Calculations with PBE in CP2K 2026.2 give the density of states near the Fermi level and work function for the 7 films with (101) faces in the table below. Before these calculations, the structures were relaxed with a different method, PBEsol.

| crystal | crystal structure | film | DOS within 0.2 eV of the Fermi level (states/eV per atom) | work function (eV) |
|---|---|---|---|---|
| CoMo2(101) | I4/mcm | 7.4 Å | 1.222 | 3.778 |
| HfWO4(101) | P4/mmm | 8.6 Å | 0.553 | 3.817 |
| LaCo2P2(101) | I4/mmm | 7.1 Å | 0.592 | 4.216 |
| MnSn2(101) | I4/mcm | 4.1 Å | 0.701 | 4.296 |
| ScGa4Mo2(101) | I4/mmm | 4.1 Å | 0.671 | 4.604 |
| Ni2B(101) | I4/mcm | 4.8 Å | 0.525 | 4.974 |
| CoNiSi4(101) | P4/mmm | 9.2 Å | 0.228 | 5.094 |

As a rule of thumb, a higher density of states near the Fermi level goes with a smaller work function in this table, with some exceptions. One exception: MnSn2(101) has a higher density of states near the Fermi level than HfWO4(101) (0.701 states/eV per atom against 0.553 states/eV per atom), while its work function is larger (4.296 eV against 3.817 eV). Of all the crystals in the table, CoNiSi4(101) has the largest work function, 5.094 eV, and CoMo2(101) the smallest, 3.778 eV.